Computed maximum zone-centre phonon frequency without LO shift and Debye temperature of crystals of space group R-3m

Here I collect 11 crystals of space group R-3m and give their maximum zone-centre phonon frequency without LO shift and Debye temperature, each calculated with SevenNet-l3i5+D3(BJ) using SevenNet.

| crystal | max. phonon at Γ, no LO shift (cm⁻¹) | elastic Debye temperature (K) |
|---|---|---|
| ZrSi5N8 | 932.04 | 981 |
| HfSi5N8 | 941.96 | 896 |
| Si5PbN8 | 904.91 | 830 |
| Sc4AlN5 | 764.04 | 816 |
| Sc5Al3N8 | 808.86 | 805 |
| YSc4N5 | 675.92 | 776 |
| Sc4GaN5 | 710.92 | 719 |
| Sc4InN5 | 689.02 | 704 |
| Zr3Hf2O10 | 623.67 | 525 |
| ScAuO2 | 611.12 | 285 |
| CsNaI2O8 | 837.09 | 164 |

- The maximum zone-centre phonon frequency without LO shift ranges from 611.12 cm⁻¹ for ScAuO2 to 941.96 cm⁻¹ for HfSi5N8.
- A higher Debye temperature usually goes with a higher maximum zone-centre phonon frequency without LO shift here.
- The tendency does not hold for YSc4N5 and CsNaI2O8. The Debye temperature of YSc4N5 is 776 K and that of CsNaI2O8 is 164 K, but the maximum zone-centre phonon frequency without LO shift of YSc4N5, 675.92 cm⁻¹, is lower than the 837.09 cm⁻¹ of CsNaI2O8.
- The series Sc4AlN5 764.04 cm⁻¹, Sc4GaN5 710.92 cm⁻¹, Sc4InN5 689.02 cm⁻¹ differs in a single element, taken from successive rows of one group, and the maximum zone-centre phonon frequency without LO shift shrinks from each member to the next.
- If I take the 3 crystals that contain silicon, their maximum zone-centre phonon frequencies without LO shift average 926.30 cm⁻¹. For the rest of the table the average is 715.08 cm⁻¹.